The table below lists the maximum atomic spin moment and formation energy of 17 crystals that contain vanadium, all calculated with LDA in SIESTA.

```
crystal    structure  max. spin moment of an atom (μB)  formation energy (eV/atom)
TiVN2          P-3m1                             0.000                     -1.9213
TaVS5           Pmm2                             0.489                     -0.8368
Ti3VO8          C222                             0.724                     -3.3923
V4Co7Ge6       Im-3m                             0.772                     -0.2729
NbVSe4         P-6m2                             0.859                     -0.8035
VSn3Se8        P-3m1                             0.898                     -0.4038
Hf3VO8          C222                             0.919                     -3.6679
HfVO4         I4_1md                             0.924                     -3.3370
VPO4            Cmmm                             1.119                     -2.5324
NbV3O8          C222                             1.212                     -2.9273
NbVO4           Cmmm                             1.334                     -3.0312
VPt2Se6        P-3m1                             1.437                     -0.4390
VPt3Se8         P2/m                             1.509                     -0.3885
Zr2HfVTe8       P3m1                             1.514                     -0.7226
HfV2WO8         Pmmm                             1.561                     -2.9621
VMnBi2Br2         Pm                             3.595                     -0.1635
V4FeCuO12        P-1                             3.620                     -2.3487
```

No crystal here goes above the maximum atomic spin moment of V4FeCuO12, which is 3.620 μB, or below that of TiVN2, which is 0.000 μB. The formation energy does not follow the maximum atomic spin moment in any obvious way across this set of crystals. The maximum atomic spin moment of VMnBi2Br2, 3.595 μB, is very close to that of V4FeCuO12, 3.620 μB. Their formation energy is not: -0.1635 eV/atom for VMnBi2Br2 and -2.3487 eV/atom for V4FeCuO12.